### Overview of the calculated band gaps of crystals of space group R3m

The band gaps reported here for 11 crystals of space group R3m are calculated values. They were obtained with VASP 6.6.1, using r2SCAN. Structural relaxation was carried out with r2SCAN+rVV10 before the calculations reported here. The column for the mean atomic mass contains no calculated results, since this quantity is determined by the formula.

| crystal | mean atomic mass (u) | band gap (eV) |
|---|---|---|
| BN | 12.41 | 4.683 |
| Sc2TeSe2 | 75.09 | 0.693 |
| Sb2TeSe2 | 105.81 | 0.524 |
| Ge2BiSbTe5 | 123.78 | 0.292 |
| GeSb2Se4 | 90.29 | 0.276 |
| GeSb2Te4 | 118.08 | 0.267 |
| GeSb2S4 | 63.48 | 0.248 |
| GaBSbAs | 69.30 | 0.000 |
| GePb4C3 | 117.18 | 0.000 |
| GePbC2 | 75.96 | 0.000 |
| InSbAsP | 85.62 | 0.000 |

The band gap does not follow the mean atomic mass in any clear way for these crystals. No steady trend in the band gap is found in the series GeSb2S4 0.248 eV, GeSb2Se4 0.276 eV, GeSb2Te4 0.267 eV, although a single element is simply replaced by successively heavier members of its group.